For 10 crystals that contain lithium, the table shows band gap, density of states near the Fermi level and mean nearest-neighbour distance. These are results of SCAN calculations run in VASP.

\begin{tabular}{lrrrr}
\hline
crystal & structure & band gap (eV) & DOS within 0.2 eV of the Fermi level (states/eV per atom) & mean nearest-neighbour distance (Å) \\
\hline
Li3Cd & Fm-3m & 0.00 & 0.431 & 2.8470 \\
Li3Au & Fm-3m & 0.00 & 0.293 & 2.6805 \\
Li2AgSb & Heusler & 0.00 & 0.283 & 2.8095 \\
Li2GaAu & F-43m & 0.00 & 0.276 & 2.6431 \\
LiGa2Pt & Heusler & 0.00 & 0.237 & 2.6116 \\
Li2MgPb & Heusler & 0.00 & 0.230 & 2.9164 \\
LiAl2Pd & Heusler & 0.00 & 0.213 & 2.6107 \\
Li2MgMnPd4 & R-3m & 0.00 & 0.211 & 2.6085 \\
LiGe & Immm & 0.00 & 0.162 & 2.4510 \\
Li6TeC & P-6m2 & 0.00 & 0.082 & 2.2328 \\
\hline
\end{tabular}

The smallest mean nearest-neighbour distance is that of Li6TeC, 2.2328 Å. The largest is that of Li2MgPb, 2.9164 Å. On the whole, the density of states near the Fermi level is higher where the mean nearest-neighbour distance is larger. Li2MgPb and Li3Au are an exception. The mean nearest-neighbour distance of Li2MgPb, 2.9164 Å, exceeds that of Li3Au, 2.6805 Å, yet the density of states near the Fermi level of Li2MgPb is lower: 0.230 states/eV per atom against 0.293 states/eV per atom.